## Computed density of states near the Fermi level and work function of selected films that contain cobalt

The table lists the density of states near the Fermi level and work function of 12 films that contain cobalt, calculated with optB86b-vdW in VASP. The calculations used crystal structures that had been relaxed with PBE.

| crystal | crystal structure | film | DOS within 0.2 eV of the Fermi level (states/eV per atom) | work function (eV) |
|---|---|---|---|---|
| Al5GaCo(001) | – | 13 Å, Ga at the surface | 0.448 | 4.3 |
| CoPtSiGe(100) | P2_1 | 14.4 Å | 0.569 | 4.9 |
| CaCo2Ge2(101) | I4/mmm | 11.1 Å | 0.697 | 4.5 |
| CoPd(11-20) | R-3m | 9.4 Å | 1.293 | 4.7 |
| CoGe(100) | C2/m | 11.6 Å | 0.751 | 4.7 |
| MnCoGe(11-20) | P6_3/mmc | 8.2 Å | 0.883 | 4.8 |
| HfCo2Si2(100) | I4/mmm | 9.3 Å | 0.904 | 4.7 |
| CoCu(11-20) | WC type | 3.7 Å | 1.159 | 4.7 |
| Al6Co(001) | – | 13 Å, Al at the surface | 0.444 | 4.2 |
| CoNiSi2(001) | P2_1 | 4.5 Å | 0.560 | 4.9 |
| CoNiAs2(11-20) | P-3m1 | 7.2 Å | 0.622 | 5.1 |
| CoSi2(111) | fluorite | 12.4 Å | 0.533 | 5.2 |

The work function and the density of states near the Fermi level show no systematic relation here. The density of states near the Fermi level ranges from 0.444 states/eV per atom for Al6Co(001) to 1.293 states/eV per atom for CoPd(11-20).